Calculated values of distance to the site's neighbours and change in volume per atom for 10 point defects in crystals that contain indium are collected in the table. All calculations used MACE-MPA-0 and were run in MACE.

```
crystal       crystal structure                                                             defect  mean distance to neighbours (Å)  change in volume (%)
ScAlGa2In2N6                 Cm                                         Se-doped, cell of 36 atoms                            2.560                  3.44
AlGaInAs3                  P3m1                                                             25% Zn                            2.511                  0.43
Mg2InPN4                 Pmn2_1                                         Ge-doped, cell of 64 atoms                            1.946                 -1.09
YSc2In2N5                  I4mm                                                             10% Ti                            2.219                 -0.32
GaInSbP                    Pmm2                                         Si-doped, cell of 32 atoms                            2.509                 -2.04
Al3InO6                      R3                                         Si-doped, cell of 40 atoms                            1.857                 -0.42
Al2GaIn2P5                  R3m                                          S-doped, cell of 30 atoms                            2.522                  0.20
AlInSbAs                   Pmm2                                         Cd-doped, cell of 32 atoms                            2.761                  0.03
In3SbP2                    P3m1  S-doped, +2% biaxial strain in the (0001) plane, cell of 24 atoms                            2.686                 -1.61
Al3In3P2N4                 P3m1                                                           16.7% Ge                            2.147                  2.16
```

Cd-doped AlInSbAs has the largest distance to the site's neighbours in the table, at 2.761 Å, and Si-doped Al3InO6 the smallest, at 1.857 Å. No consistent trend links the change in volume per atom to the distance to the site's neighbours here.